For 15 crystals of space group P6_3/mmc, we calculate the volume per atom and minimum optical phonon frequency with PET-OMat-S+D3(BJ), running the calculations in UPET, and collect the results in the table below.

```
crystal  volume per atom (Å³)  min. optical phonon at Γ (cm⁻¹)
MoSe2                   19.78                               25
CaReH9                   7.97                              -36
NaBeBi                  23.48                               40
KZnP                    23.75                               62
InTe                    35.43                               17
WSe2                    19.99                               22
AlS                     21.20                               31
CuScO2                  12.74                               24
GaSe                    24.58                               18
MoS2                    17.48                               28
InSe                    29.53                               18
SrReH9                   8.84                               62
GaS                     21.46                               26
WS2                     17.63                               23
LiNbO2                   9.51                               65
```

The minimum optical phonon frequency and the volume per atom show no clear relation in this table. The minimum optical phonon frequency ranges from -36 cm⁻¹ for CaReH9 up to 65 cm⁻¹ for LiNbO2. Negative numbers in the phonon column do not describe real vibrations. They represent imaginary frequencies, which reveal that the structure is unstable in this form.